# Silicon-doped crystals, with computed maximum gap near the Fermi level and substitution energy

The following values of maximum gap near the Fermi level and substitution energy were computed for 8 silicon-doped crystals. All calculations were performed with LDA in CP2K.

```
crystal    crystal structure                      defect  max. gap near the Fermi level (eV)  substitution energy (eV)
P3N5                    Imm2  Si-doped, cell of 32 atoms                               2.428                     0.330
GeC7                   P-43m  Si-doped, cell of 64 atoms                               2.578                    −1.990
InGaZnO4                 R3m  Si-doped, cell of 28 atoms                               1.296                    −1.171
Al2CdS4                  I-4  Si-doped, cell of 35 atoms                               2.659                     3.058
Cu2HgGeS4             Pmn2_1  Si-doped, cell of 32 atoms                               0.250                    −0.866
Ca3BN3                P4/mmm  Si-doped, cell of 28 atoms                               1.096                     5.143
GaInN2                  P3m1  Si-doped, cell of 36 atoms                               0.766                    −2.593
Bi2Te3                  R-3m  Si-doped, cell of 35 atoms                               0.265                     2.522
```

The substitution energy ranges from −2.593 eV for Si-doped GaInN2 to 5.143 eV for Si-doped Ca3BN3. No clear relation between the substitution energy and the maximum gap near the Fermi level can be seen in this table.